The outward shift of the neighbours and maximum shift of a host atom of point defects in crystals that contain nitrogen

For 9 point defects in crystals that contain nitrogen, the outward shift of the neighbours and maximum shift of a host atom were calculated with PET-OMat-S using UPET 0.3.1, and the results are given in the following table.

<table>
<tr><th>crystal</th><th>crystal structure</th><th>defect</th><th>mean outward shift of neighbours (Å)</th><th>max. shift of a host atom (Å)</th></tr>
<tr><td>Si3N4</td><td>P31c</td><td>N vacancy (site 4 of 4), cell of 27 atoms</td><td>-0.07</td><td>0.070</td></tr>
<tr><td>Hf2Ti3CN4</td><td>R3m</td><td>Ti-on-Hf antisite (next to 3 C and 3 N), cell of 40 atoms</td><td>-0.04</td><td>0.051</td></tr>
<tr><td>TaNb4CN4</td><td>P3m1</td><td>N vacancy (site 2 of 4), cell of 39 atoms</td><td>0.01</td><td>0.021</td></tr>
<tr><td>BN</td><td>I-4m2</td><td>N vacancy, −2% biaxial strain in the (001) plane, cell of 31 atoms</td><td>0.05</td><td>0.049</td></tr>
<tr><td>Zr2VN3</td><td>P-3m1</td><td>Zr-on-V antisite, cell of 24 atoms</td><td>0.06</td><td>0.061</td></tr>
<tr><td>Ti2CN</td><td>R-3m</td><td>Ti vacancy (next to 3 C and 3 N), cell of 31 atoms</td><td>0.07</td><td>0.091</td></tr>
<tr><td>Ti2InN3</td><td>P-3m1</td><td>In-on-Ti antisite, cell of 24 atoms</td><td>0.07</td><td>0.091</td></tr>
<tr><td>Ta3Al3N8</td><td>Pm</td><td>N vacancy (site 8 of 8), cell of 41 atoms</td><td>0.08</td><td>0.380</td></tr>
<tr><td>NbW2CN2</td><td>C2</td><td>W vacancy, cell of 23 atoms</td><td>0.10</td><td>0.111</td></tr>
</table>

The maximum shift of a host atom ranged from 0.021 Å for the N vacancy in TaNb4CN4 to 0.380 Å for the N vacancy in Ta3Al3N8. The table showed a tendency for the maximum shift of a host atom to be larger in crystals where the outward shift of the neighbours was larger. One exception was the N vacancy in BN, whose outward shift of the neighbours of 0.05 Å was larger than the -0.07 Å of the N vacancy in Si3N4, while its maximum shift of a host atom, 0.049 Å, was smaller than that of the N vacancy in Si3N4, 0.070 Å.